Crystals that contain titanium, density of states near the Fermi level and volume per atom from calculation

We report calculated density of states near the Fermi level and volume per atom for 6 crystals that contain titanium. Calculations used LDA in Quantum ESPRESSO.

```
crystal     structure  DOS within 0.2 eV of the Fermi level (states/eV per atom)  volume per atom (Å³)
Hf2Ti7           Amm2                                                        0.9                16.918
TiTaSi2Ge2       F222                                                        0.3                14.490
TiNiSi4        P4/mmm                                                        0.3                14.119
ZrTiN          Pmn2_1                                                        0.5                13.579
TiCu           P4/nmm                                                        0.6                13.345
TiAlN2          I-42d                                                        0.6                10.979
```

Hf2Ti7 has the largest volume per atom in the table (16.918 Å³), and TiAlN2 has the smallest volume per atom (10.979 Å³). No clear relation between density of states near the Fermi level and volume per atom is apparent in this set.